# Mean nearest-neighbour distance and density of crystals of three elements

Using PBE in SIESTA 5.4.2, we obtained the mean nearest-neighbour distance and density of 8 crystals of three elements. The table shows them. The column for mean atomic mass is derived from the formula rather than calculated.

| crystal | mean nearest-neighbour distance (Å) | mean atomic mass (u) | density (g/cm³) |
|---|---|---|---|
| Cu2Ag3Au3 (P-4m2) | 2.862 | 130 | 12.96 |
| MgMoN2 (P6_3/mmc) | 2.144 | 37 | 6.20 |
| La2SbP (P4/mmm) | 3.161 | 108 | 5.64 |
| CaCdGe (P-62m) | 2.916 | 75 | 5.27 |
| ZrVSi4 (F222) | 2.573 | 42 | 4.75 |
| InAgS2 (P-4m2) | 2.545 | 72 | 4.64 |
| Ga3AsP2 (P-4m2) | 2.429 | 58 | 4.31 |
| ScAlO3 (Cm) | 1.912 | 24 | 3.61 |

Crystals with a larger mean nearest-neighbour distance tend to have a higher mean atomic mass. Compare La2SbP with Cu2Ag3Au3. The mean nearest-neighbour distance of La2SbP is larger, at 3.161 Å against 2.862 Å. But its mean atomic mass is lower, at 108 u against 130 u. The largest mean nearest-neighbour distance in the table belongs to La2SbP (3.161 Å). The smallest mean nearest-neighbour distance belongs to ScAlO3 (1.912 Å).

PBE tends to overestimate volumes slightly. This makes the densities slightly too low.